For 6 films that contain germanium I ran PBEsol+D3(BJ) calculations in GPAW. The table gives the resulting ionisation energy and electron affinity. The geometries come from an earlier PBE relaxation.

```
crystal          crystal structure   film  ionisation energy (eV)  electron affinity (eV)
GeO2(100)                   rutile  9.0 Å                    8.34                     6.4
SiGeO4(100)                   Cmmm  9.2 Å                    7.75                     5.6
HgGeAsN(11-20)                P3m1  5.8 Å                    4.83                     4.8
Si2GeC(11-20)                 P3m1  3.5 Å                    4.56                     4.5
Ge2Sn2C(010)                    Cm  3.9 Å                    4.50                     3.9
CaAl2Ge2(11-20)              P-3m1  8.4 Å                    3.88                     3.5
```

The electron affinity ranges from 3.5 eV for CaAl2Ge2(11-20) to 6.4 eV for GeO2(100). I sorted by electron affinity and by ionisation energy. The two orders are identical.